## Table of crystals of space group P4/mmm with their computed mean nearest-neighbour distance and density

For 13 crystals of space group P4/mmm we calculated the mean nearest-neighbour distance and density with PBE in VASP 6.6.1, and the table collects the results. Unlike the other columns, the mean atomic mass is fixed by the formula alone.

```
crystal,mean atomic mass (u),mean nearest-neighbour distance (Å),density (g/cm³)
K5Br2N,46.2,3.1587,2.209
MgScAg2,71.3,2.9409,6.043
Sc2AlRu,54.5,2.8528,5.070
Mg4Te2SeS,57.9,2.7699,4.141
FeNiAu2,127.1,2.7170,14.195
Li2BrCl,32.3,2.6634,2.819
TiTaAl2Ru4,85.9,2.6531,9.876
TiNbAl2Cu4,56.1,2.6131,6.650
InNi6As,67.7,2.5295,9.140
LiInF2,39.9,2.4973,3.870
NaInO,51.3,2.3081,4.858
LuYSc2O6,45.0,2.1650,5.809
IrMoO6,48.0,1.8942,5.814
```

Of all the crystals here, FeNiAu2 has the highest density, at 14.195 g/cm³, and K5Br2N has the lowest, at 2.209 g/cm³. In general, a higher mean atomic mass comes with a higher density in this table, with some exceptions.

Not every pair fits. For Mg4Te2SeS the mean atomic mass is 57.9 u and for IrMoO6 it is 48.0 u, so Mg4Te2SeS is ahead there. Its density, however, is lower: 4.141 g/cm³ for Mg4Te2SeS, 5.814 g/cm³ for IrMoO6. Why is Mg4Te2SeS less dense than IrMoO6 when its atoms are heavier? They take up more room (23.230 Å³ per atom against 13.714 Å³), and density is mean atomic mass over volume per atom. That fully accounts for it.